## Calculated density and maximum atomic spin moment of crystals of space group R-3m

We calculated the density and maximum atomic spin moment of 6 crystals of space group R-3m with r2SCAN, using the unnamed code, and the results are collected in the following table.

| crystal | density (g/cm³) | max. spin moment of an atom (μB) |
|---|---|---|
| CoAg | 9.642 | 2.06 |
| AmRbO2F2 | 6.344 | 3.53 |
| GdSiO | 6.257 | 6.84 |
| NdSiO | 5.532 | 2.91 |
| KDyTe2 | 5.281 | 4.79 |
| KGdTe2 | 5.159 | 7.03 |

Of all entries, CoAg shows the highest density, 9.642 g/cm³, and KGdTe2 the lowest, 5.159 g/cm³. As a rule, though not without exceptions, crystals whose maximum atomic spin moment is larger have a lower density. Not all crystals follow this pattern. The maximum atomic spin moment is larger for AmRbO2F2 (3.53 μB) than for NdSiO (2.91 μB), whereas the density of AmRbO2F2 (6.344 g/cm³) is higher than that of NdSiO (5.532 g/cm³).